The formation energy and mean nearest-neighbour distance of 16 crystals that contain hafnium were calculated with r2SCAN by means of VASP. The values are reported in the table below.

```
crystal     structure  formation energy (eV/atom)  mean nearest-neighbour distance (Å)
HfNbO4          P-4m2                      −3.159                                 2.05
Hf2SN2          P-3m1                      −2.064                                 2.25
Hf3VSi8          C222                      −0.428                                 2.56
HfNbAlC         P-3m1                      −0.715                                 2.38
HfV2Si6          C222                      −0.405                                 2.51
ZrHf3O8          P2/m                      −3.853                                 2.08
Hf2TiSnO8       I-42m                      −3.174                                 1.97
HfWC2          P4/mmm                      −0.478                                 2.23
HfTi2TaSi4       Pmmm                      −0.416                                 2.62
HfTiV2O8           P1                      −3.109                                 1.86
ZrHfTi2N4      P4/mmm                      −1.936                                 2.19
HfTa6NbC4          Cm                      −0.719                                 2.20
HfTaSi         P4/nmm                      −0.691                                 2.72
Zr2HfN3          C2/m                      −1.995                                 2.25
HfO2           P3_221                      −3.514                                 1.94
Zr2HfN3            Cm                      −1.955                                 2.27
```

The formation energy tends to be higher where the mean nearest-neighbour distance is larger. An exception is provided by ZrHf3O8 and HfTiV2O8. The mean nearest-neighbour distance is larger for ZrHf3O8, at 2.08 Å compared with 1.86 Å, yet the formation energy of ZrHf3O8 is lower, at −3.853 eV/atom compared with −3.109 eV/atom.

Averaged over the 5 crystals that contain oxygen, the formation energy amounts to −3.362 eV/atom. For the rest of the table the corresponding mean is −1.073 eV/atom. The comparison of Hf2SN2 with HfWC2 is instructive. With a mean nearest-neighbour distance of 2.25 Å and 2.23 Å, respectively, the two are almost alike in this respect, but their formation energies of −2.064 eV/atom and −0.478 eV/atom are clearly distinct.